Crystals that contain barium: volume per atom and band gap

Below you'll find volume per atom and band gap for 7 crystals that contain barium. These are calculated values (PBE, run in VASP 6.6.1).

```
crystal	structure	volume per atom (Å³)	band gap (eV)
Ba2AgAuP2	P-6m2	26.5	0.00
BaSr2Ta3O9	P4/mmm	13.6	0.00
BaRu2As2	I4/mmm	21.7	0.00
Ba3SrSc2Nb2O12	P4mm	14.2	0.62
KBa4Sb3O	I4/mcm	37.5	1.02
BaLiBiTeO6	F-43m	13.1	1.57
Ba4Zr3SnO12	P4/mmm	15.0	2.50
```

Comparing the volume per atom with the band gap across the table, there is no clear pattern.